**Computed mean nearest-neighbour distance and minimum direct gap of sheets that contain oxygen**

Using Quantum ESPRESSO 7.5 with PBE, the mean nearest-neighbour distance and minimum direct gap were calculated for 9 sheets that contain oxygen, and the table below presents them side by side.

```
crystal  mean nearest-neighbour distance (Å)  minimum direct gap (eV)
Hg2WO4                                1.9285                     2.67
SrSnO2                                2.3418                     1.05
SrGeO2                                2.0211                     2.51
Sn3PbO4                               2.2271                     2.72
Ba3SnO4                               2.3691                     1.67
SnPbO2                                2.2892                     2.45
Sr3SnO4                               2.3167                     2.09
BaSn3O4                               2.2181                     1.78
SnPb3O4                               2.2096                     2.47
```

The minimum direct gap ranges from 1.05 eV for SrSnO2 up to 2.72 eV for Sn3PbO4, so these two crystals mark the smallest and the largest minimum direct gap in the table. The table suggests that the mean nearest-neighbour distance runs against the minimum direct gap, so that a larger minimum direct gap generally goes along with a smaller mean nearest-neighbour distance.

Compare Sn3PbO4 with SrGeO2: Sn3PbO4 has the larger minimum direct gap, 2.72 eV against 2.51 eV, while its mean nearest-neighbour distance of 2.2271 Å is larger than the 2.0211 Å of SrGeO2. Among the crystals in the table, 3 contain lead. Their mean minimum direct gap is 2.55 eV, whereas the mean for the others is 1.96 eV.